Entries: 10 films with (110) faces that contain nickel. Columns: surface energy and maximum atomic spin moment, as calculated with PBE in FLEUR MaX-R8.1.

```
crystal       crystal structure    film  surface energy (J/m²)  max. spin moment of an atom (μB)
NiAg2Pd(110)               Pmmm   9.1 Å                  0.988                             0.630
MnNi2Ge(110)            Heusler   8.2 Å                  1.299                             3.774
Mn2NiAu(110)             P4/mmm   4.2 Å                  1.315                             3.821
CoNiPt2(110)               Pmmm   8.7 Å                  1.683                             2.047
Fe2NiCu(110)             P4/mmm   7.1 Å                  2.044                             2.928
Fe2CoNi(110)               Pmmm   8.2 Å                  2.149                             2.808
FeNi2(110)               I4/mmm   8.9 Å                  2.290                             3.024
Ni(110)                     fcc  11.2 Å                  2.326                             0.799
FeNi(110)                P4/mmm   8.9 Å                  2.369                             2.968
BeFeNi2(110)             P4/mmm   7.2 Å                  2.410                             2.947
```

The maximum atomic spin moment is largest for Mn2NiAu(110) and smallest for NiAg2Pd(110), at 3.821 μB and 0.630 μB. The surface energy and the maximum atomic spin moment show no clear relation in this table.